The following table summarises calculated density, elastic constant C33 and shear modulus for 11 crystals that contain platinum, obtained with EAM in LAMMPS 22 Jul 2025.

```json
[
  {"crystal": "FeNiPt2", "structure": "P4/mmm", "density (g/cm³)": 16.5, "C33 (GPa)": 223.30, "shear modulus (GPa)": 54.9},
  {"crystal": "CoNi2Pt12", "structure": "I4/m", "density (g/cm³)": 19.7, "C33 (GPa)": 348.66, "shear modulus (GPa)": 74.5},
  {"crystal": "Fe6Co6NiPt", "structure": "P4mm", "density (g/cm³)": 9.8, "C33 (GPa)": 221.11, "shear modulus (GPa)": 67.6},
  {"crystal": "Co3Pt3Mo2", "structure": "P-4m2", "density (g/cm³)": 14.4, "C33 (GPa)": 226.47, "shear modulus (GPa)": 54.5},
  {"crystal": "Ni3Pd2Pt3", "structure": "P4mm", "density (g/cm³)": 15.1, "C33 (GPa)": 235.19, "shear modulus (GPa)": 60.5},
  {"crystal": "Au6PdPt", "structure": "P4/mmm", "density (g/cm³)": 18.8, "C33 (GPa)": 198.46, "shear modulus (GPa)": 32.4},
  {"crystal": "Co2NiPt", "structure": "R3m", "density (g/cm³)": 12.9, "C33 (GPa)": 291.15, "shear modulus (GPa)": 57.6},
  {"crystal": "PdPt4", "structure": "R-3m", "density (g/cm³)": 19.7, "C33 (GPa)": 369.85, "shear modulus (GPa)": 63.4},
  {"crystal": "CoCu9Pt2", "structure": "P4/mmm", "density (g/cm³)": 12.1, "C33 (GPa)": 187.63, "shear modulus (GPa)": 54.3},
  {"crystal": "FeNi4Pd2Pt", "structure": "P4mm", "density (g/cm³)": 11.8, "C33 (GPa)": 198.53, "shear modulus (GPa)": 56.9},
  {"crystal": "TaPt4", "structure": "I4/m", "density (g/cm³)": 20.4, "C33 (GPa)": 198.42, "shear modulus (GPa)": 26.9}
]
```

Sorting the crystals by shear modulus reveals a general tendency for the elastic constant C33 to be higher where the shear modulus is higher. A counterexample is provided by Fe6Co6NiPt, whose shear modulus of 67.6 GPa is higher than the 57.6 GPa of Co2NiPt, while its elastic constant C33 of 221.11 GPa is lower than that of Co2NiPt, which is 291.15 GPa. Among all entries, the highest shear modulus is found for CoNi2Pt12 and the lowest shear modulus for TaPt4, with values of 74.5 GPa and 26.9 GPa respectively. Separating the table into the 6 crystals that contain nickel and the rest gives mean values of the shear modulus of 62.0 GPa and 46.3 GPa respectively. Comparing Co2NiPt with FeNi4Pd2Pt is instructive here: their shear modulus differs only slightly, 57.6 GPa against 56.9 GPa, while their elastic constant C33 is clearly different, 291.15 GPa against 198.53 GPa.